This table holds calculated maximum atomic spin moment and elastic constant C44 of 13 crystals of space group P4/mmm. Method: PBE, program: unnamed code.

| crystal | max. spin moment of an atom (μB) | C44 (GPa) |
|---|---|---|
| Ba2MnHgS4 | 3.7 | 3.2 |
| NiSnPF | 0.7 | 14.4 |
| NbRuPb2O6 | 0.7 | 44.0 |
| Ti2MnCo | 0.4 | 59.8 |
| Ti2MnRu | 0.7 | 66.0 |
| CrWO6 | 0.1 | 67.5 |
| NiAg | 0.3 | 71.3 |
| InFe2Co | 2.6 | 80.7 |
| K2IrMoO6 | 0.3 | 86.2 |
| GaFe2Co | 2.5 | 98.9 |
| AlFe2Co | 2.4 | 101.4 |
| Al2CoCu | 0.5 | 113.3 |
| Al2CoRh | 0.3 | 121.8 |

Here the maximum atomic spin moment says little about the elastic constant C44. In the series AlFe2Co 101.4 GPa, GaFe2Co 98.9 GPa, InFe2Co 80.7 GPa, one element moves down its group and the elastic constant C44 falls at each step.

The highest elastic constant C44 belongs to Al2CoRh (121.8 GPa), the lowest to Ba2MnHgS4 (3.2 GPa). Among the 3 crystals that contain aluminium, the mean elastic constant C44 is 112.2 GPa. Among the others it is 59.2 GPa.